For 11 crystals of space group R3m I calculated the elastic constant C12, longitudinal speed of sound, minimum optical phonon frequency and Debye temperature with PBEsol in VASP 6.6.1. The results are in the table that follows.

| crystal | C12 (GPa) | longitudinal speed of sound (km/s) | min. optical phonon at Γ (cm⁻¹) | elastic Debye temperature (K) |
|---|---|---|---|---|
| CsBrO3 | 12 | 2.702 | 72 | 190 |
| MgTe | 30 | 3.699 | 33 | 180 |
| Cd5TeSeS3 | 46 | 3.759 | 22 | 191 |
| In4Sb2AsP | 36 | 3.801 | 27 | 215 |
| In4SbP3 | 46 | 4.215 | 30 | 241 |
| MgZnCd2S4 | 48 | 4.718 | 34 | 263 |
| InBAsP | 45 | 5.333 | 69 | 372 |
| AlGa4As2P3 | 48 | 5.752 | 47 | 397 |
| GaInN2 | 99 | 6.130 | 103 | 457 |
| AlB4As2P3 | 45 | 8.166 | 85 | 672 |
| AlGaO3 | 207 | 8.374 | 176 | 706 |

The minimum optical phonon frequency ranges from 22 cm⁻¹ for Cd5TeSeS3 to 176 cm⁻¹ for AlGaO3. The data show a positive link between Debye temperature and minimum optical phonon frequency, although some crystals may not follow it. I find that In4SbP3 and CsBrO3 break the tendency. In4SbP3 has the higher Debye temperature (241 K to 190 K), while its minimum optical phonon frequency, 30 cm⁻¹, is lower than that of CsBrO3, 72 cm⁻¹. Cd5TeSeS3 and MgTe do not follow the tendency either. With 191 K against 180 K, Cd5TeSeS3 has the higher Debye temperature, but its minimum optical phonon frequency is lower, at 22 cm⁻¹ compared with 33 cm⁻¹ for MgTe. Taking only the 3 crystals that contain gallium, I get a mean minimum optical phonon frequency of 109 cm⁻¹, compared with 46 cm⁻¹ for all other entries.